Calculations with PBE in VASP 6.6.1 gave the density and mean nearest-neighbour distance listed here. The table holds 16 crystals that contain hafnium.

```
crystal	density (g/cm³)	mean nearest-neighbour distance (Å)
HfSiGeO6 (P2)	3.8	1.70
HfCdSi2O7 (C2)	5.5	1.73
HfSnO4 (F-43m)	3.3	1.94
MgHf2ZnO6 (R3)	7.6	2.04
SrHf2PbO6 (Amm2)	8.6	2.15
Hf3SiCN3 (P4mm)	11.0	2.16
HfSnC2 (P3m1)	8.2	2.19
Zr2HfTi2N5 (C2/m)	7.9	2.19
HfTaN (P4/nmm)	14.1	2.20
Hf3Ti2CN4 (R3m)	10.5	2.21
HfTiC2 (R-3m)	9.1	2.23
Zr2HfN3 (P2_1/m)	9.3	2.26
NaLi2HfCuSe4 (P-42m)	4.1	2.59
ZrHf3Se8 (Immm)	6.6	2.63
HfZnTl2S4 (C2/m)	6.8	2.64
Rb2HfCdS4 (P-6m2)	3.8	2.65
```

Mean nearest-neighbour distance does not tell us much about density here. There is no clear pattern. HfTaN has the highest density, at 14.1 g/cm³. HfSnO4 has the lowest, at 3.3 g/cm³. Compare Zr2HfTi2N5 and HfTaN. The mean nearest-neighbour distance is almost equal (2.19 Å, 2.20 Å). The density is not (7.9 g/cm³, 14.1 g/cm³). Split the table in two. The 5 crystals that contain nitrogen have a mean density of 10.6 g/cm³. The rest have a mean of 6.1 g/cm³.

Volumes from PBE are usually slightly larger than measured ones, and densities slightly lower.